optB88-vdW calculations in VASP give the band gap, ionisation energy and electron affinity shown below for 7 sheets that contain bismuth. All crystal structures had been relaxed with PBE+D3(BJ) before these calculations.

```
crystal,form,band gap (eV),ionisation energy (eV),electron affinity (eV)
InBiSe3,single layer,0.6,5.9,5.315
Bi2Se3,2 layers,0.5,5.8,5.308
Ta2GaBiSe8,2 layers,0.6,5.7,5.071
BiIO,2 layers,1.5,6.5,4.939
Bi2S2O,2 layers,0.7,5.3,4.605
BiSbTe3,2 layers,0.5,5.0,4.578
Bi2Te3,single layer,1.1,5.6,4.530
```

A larger electron affinity mostly goes with a higher ionisation energy. This does not hold for Bi2Se3 and BiIO. Although Bi2Se3 has the larger electron affinity (5.308 eV against 4.939 eV), its ionisation energy of 5.8 eV is lower than the 6.5 eV of BiIO. The ionisation energy spans from 5.0 eV for BiSbTe3 to 6.5 eV for BiIO.